Here are the mean nearest-neighbour distance, density and formation energy I got for 12 crystals of space group R-3m that contain ruthenium. All values were calculated in SevenNet with SevenNet-l3i5.

| crystal | mean nearest-neighbour distance (Å) | density (g/cm³) | formation energy (eV/atom) |
|---|---|---|---|
| TiNbAl2Ru4 | 2.633 | 8.5 | -0.73 |
| CoRuSi4 | 2.307 | 5.4 | -0.43 |
| Al4NiRu | 2.453 | 4.6 | -0.41 |
| Al4CuRu | 2.525 | 4.5 | -0.31 |
| RuRe | 2.727 | 16.4 | 0.00 |
| NbRu | 2.778 | 9.9 | 0.02 |
| IrRu | 2.719 | 17.1 | 0.02 |
| RuW | 2.780 | 15.6 | 0.07 |
| Cu3Ru2 | 2.586 | 10.0 | 0.15 |
| NiRu | 2.580 | 10.5 | 0.16 |
| CuRu3 | 2.681 | 11.0 | 0.17 |
| CoRu | 2.583 | 10.6 | 0.20 |

In terms of density, IrRu was at the top with 17.1 g/cm³ and Al4CuRu at the bottom with 4.5 g/cm³. Crystals with a larger mean nearest-neighbour distance mostly had a higher density as well. One exception was TiNbAl2Ru4: its mean nearest-neighbour distance was larger than that of NiRu (2.633 Å against 2.580 Å), yet its density was lower (8.5 g/cm³ against 10.5 g/cm³). Another exception was NbRu. Its mean nearest-neighbour distance of 2.778 Å was larger than the 2.681 Å of CuRu3, but its density, 9.9 g/cm³, was lower than the 11.0 g/cm³ of CuRu3. I split the table into the 3 crystals that contain aluminium and the remainder. The mean density was 5.9 g/cm³ for the first group and 11.8 g/cm³ for the second. A close pair in mean nearest-neighbour distance was NbRu and RuW, at 2.778 Å and 2.780 Å. Their density was not close at all: 9.9 g/cm³ and 15.6 g/cm³.